This table holds calculated lattice parameter a and density for 9 crystals with the zinc-blende structure. The calculations used PBEsol+D4 and were run in GPAW. The mean atomic mass in the table is not a result of the calculations. It follows from the formula of each crystal.

\begin{tabular}{lrrr}
\hline
crystal & mean atomic mass (u) & a (Å) & density (g/cm³) \\
\hline
BP & 20.89 & 4.50 & 3.05 \\
GaF & 44.36 & 5.53 & 3.48 \\
BN & 12.41 & 3.59 & 3.56 \\
ZnS & 48.72 & 5.32 & 4.31 \\
MnS & 43.50 & 4.89 & 4.95 \\
CdS & 72.23 & 5.78 & 4.97 \\
BAs & 42.87 & 4.75 & 5.33 \\
CdSe & 95.69 & 6.03 & 5.80 \\
GaN & 41.87 & 4.53 & 5.98 \\
\hline
\end{tabular}

The lattice parameter a and the mean atomic mass tend to move together in this set: crystals with a larger lattice parameter a usually have a higher mean atomic mass. GaF does not follow this: its lattice parameter a is larger than that of ZnS (5.53 Å against 5.32 Å), yet its mean atomic mass is lower (44.36 u against 48.72 u). For the crystals that contain boron, 3 in all, the mean lattice parameter a comes to 4.28 Å, against 5.35 Å for the remaining ones. Along BN 3.59 Å, BP 4.50 Å, BAs 4.75 Å, where one element moves down its group, the lattice parameter a rises step by step. The lattice parameter a is largest for CdSe (6.03 Å) and smallest for BN (3.59 Å).